# Computed effective electron masses for a set of crystals of space group C222 that contain oxygen

Values of effective electron masses are given for 6 crystals of space group C222 that contain oxygen. They were obtained from LDA calculations run in GPAW. The geometries were taken from a prior relaxation with PBE. Unlike the other columns, the mean atomic mass requires no calculation beyond the formula.

```
crystal  mean atomic mass (u)  electron mass (mₑ)
ZrHf3O8                    63               0.617
Hf2GeO6                    58               0.628
Zr2GeO6                    39               0.676
Sn2CO6                     38               0.465
Ge2CO6                     28               0.539
GeC2O6                     21               0.770
```

The data show no systematic dependence of mean atomic mass on effective electron mass. No crystal in the table exceeds GeC2O6 in effective electron mass (0.770 mₑ), and none falls below Sn2CO6 (0.465 mₑ).